**Crystals of space group Cmmm: minimum optical phonon frequency and bulk modulus**

The table below gives the minimum optical phonon frequency and bulk modulus of 7 crystals of space group Cmmm, calculated with MACE-MPA-0 in MACE. The mean atomic mass in the table is not a calculated result. It follows directly from the chemical formula.

```
crystal,min. optical phonon at Γ (cm⁻¹),bulk modulus (GPa),mean atomic mass (u)
Al4CoPtRu2,100.2,199.75,71
TaNbAl6,128.0,161.31,54
MnFeNiPt,77.3,155.64,91
Zr3HfN4,97.0,256.66,64
Y2ScTaO7,-217.5,152.01,47
ZrHfNi8As4,77.5,164.98,74
Fe9AuSn2,63.2,148.22,78
```

On the whole, bulk modulus and minimum optical phonon frequency move in the same direction here. Crystals with a higher bulk modulus mostly show a higher minimum optical phonon frequency. A counterexample is Zr3HfN4, which has a higher bulk modulus than TaNbAl6 (256.66 GPa against 161.31 GPa) and still a minimum optical phonon frequency that is lower (97.0 cm⁻¹ against 128.0 cm⁻¹). The highest bulk modulus in the table belongs to Zr3HfN4, at 256.66 GPa, and the lowest to Fe9AuSn2, at 148.22 GPa.

Whenever the phonon table shows a negative frequency, keep in mind that it is really an imaginary one. Its presence means that this form of the structure is not stable.